## Results for crystals of space group Imm2, density, volume per atom and lattice thermal conductivity at 300 K

Below are 6 crystals of space group Imm2 with their density, volume per atom and lattice thermal conductivity at 300 K. The values were calculated with PET-OMat-S, using UPET. For completeness: the mean atomic mass is derived from the formula alone.

```
crystal    mean atomic mass (u)  density (g/cm³)  volume per atom (Å³)  lattice thermal conductivity at 300 K (W/(m K))
B3SbP2                       36              4.4                13.643                                              128
AlB2N3                       15              3.4                 7.375                                              111
Al2Ga3N5                     33              4.9                11.302                                               80
AlIn2N3                      50              5.9                14.043                                               59
Al2Ga3P5                     42              3.3                20.870                                               36
Al2Ga3As5                    64              4.5                23.702                                               25
```

Of the crystals in the table, Al2Ga3As5 has the largest volume per atom, 23.702 Å³, and AlB2N3 the smallest volume per atom, 7.375 Å³. Crystals with a larger volume per atom mostly have a higher mean atomic mass as well, though not without exceptions. An exception is Al2Ga3P5: its volume per atom is larger than that of AlIn2N3 (20.870 Å³ against 14.043 Å³), yet its mean atomic mass is lower (42 u against 50 u). The mean volume per atom is 10.907 Å³ for the 3 crystals that contain nitrogen and 19.405 Å³ for the remainder.